# Calculated values of mean nearest-neighbour distance and maximum atomic spin moment for sheets that contain chromium

This table holds calculated values, not measured ones: the mean nearest-neighbour distance and maximum atomic spin moment of 14 sheets that contain chromium, obtained with rev-vdW-DF2 in VASP.

| crystal | form | mean nearest-neighbour distance (Å) | max. spin moment of an atom (μB) |
|---|---|---|---|
| NbCrTe4 | single layer | 2.7192 | 2.548 |
| TiCrTe4 | 2 layers | 2.7122 | 2.645 |
| CrTe2 | 3 layers | 2.6839 | 2.686 |
| CrCuTe2 | 3 layers | 2.6327 | 3.006 |
| CrBiS2Br2 | single layer | 2.5894 | 2.951 |
| Cr2TeSe2 | 3 layers | 2.5825 | 3.021 |
| HfCrTe2S2 | single layer | 2.5339 | 2.585 |
| CrFeBr6 | 2 layers | 2.5075 | 3.740 |
| CrSbS3 | 3 layers | 2.4129 | 2.892 |
| Cr3CoS4Br4 | 2 layers | 2.3686 | 2.814 |
| CrPCl | single layer | 2.3524 | 2.356 |
| MnCrP2S6 | 2 layers | 2.1493 | 3.938 |
| Cr3InCl4O4 | 2 layers | 2.1203 | 2.850 |
| CrAlCl2O2 | single layer | 2.0628 | 2.808 |

The largest mean nearest-neighbour distance in the table belongs to NbCrTe4, at 2.7192 Å, and the smallest to CrAlCl2O2, at 2.0628 Å. As far as this table goes, the maximum atomic spin moment does not follow the mean nearest-neighbour distance in any recognisable way.